Change in volume per atom and maximum atomic spin moment across a set of point defects in crystals that contain nickel

We calculated the change in volume per atom and maximum atomic spin moment of 9 point defects in crystals that contain nickel with PBE, running the calculations in GPAW 26.7.0. The table gathers the results.

```
crystal	crystal structure	defect	change in volume (%)	max. spin moment of an atom (μB)
MnNi	CsCl type	25% Pt	6.68	3.5
MnNi4Cu3	I4/mmm	16.7% Pd	2.43	3.4
Fe2Ni3Pt3	P4mm	8.33% Cu	0.30	3.1
NiPdGe	P4/nmm	12.5% Fe	-1.03	1.9
NiRu2	P-3m1	25% Co	-3.43	1.6
NiIrGe	P4/nmm	25% Co	0.17	1.2
NiPd	R-3m	25% In	3.75	0.6
Ni	I4/mmm	12.5% Zn, +1.5% biaxial strain in the (001) plane	1.54	0.6
Co2Ni2SiGe	Pm	25% Au	6.94	0.3
```

If you look for a link between change in volume per atom and maximum atomic spin moment here, you will not find a clear one. For maximum atomic spin moment, the table runs from 0.3 μB for Co2Ni2SiGe with 25% Au up to 3.5 μB for MnNi with 25% Pt.